# Calculated mean nearest-neighbour distance and transverse speed of sound of elemental crystals

Using CP2K, PBE+D3(BJ) calculations were carried out for 11 elemental crystals. The table holds their calculated mean nearest-neighbour distance and transverse speed of sound.

```
crystal  structure  mean nearest-neighbour distance (Å)  transverse speed of sound (km/s)
Sn          I4/mmm                                3.301                               1.3
Se          P3_221                                2.463                               2.0
Al             fcc                                2.813                               3.5
Sn         diamond                                2.859                               2.0
Sb             bcc                                3.256                               1.8
Te          P3_221                                2.935                               1.9
C          diamond                                1.542                              12.3
Ag             fcc                                2.877                               1.9
Li             hcp                                2.988                               3.2
Ge         diamond                                2.472                               3.0
Te            C2/m                                3.167                               1.2
```

Of all entries, C gave the highest transverse speed of sound (12.3 km/s) and Te (C2/m) the lowest (1.2 km/s). The transverse speed of sound mostly fell as the mean nearest-neighbour distance rose across the table. Against this, Li had a larger mean nearest-neighbour distance than Se (2.988 Å and 2.463 Å), while its transverse speed of sound was higher (3.2 km/s and 2.0 km/s).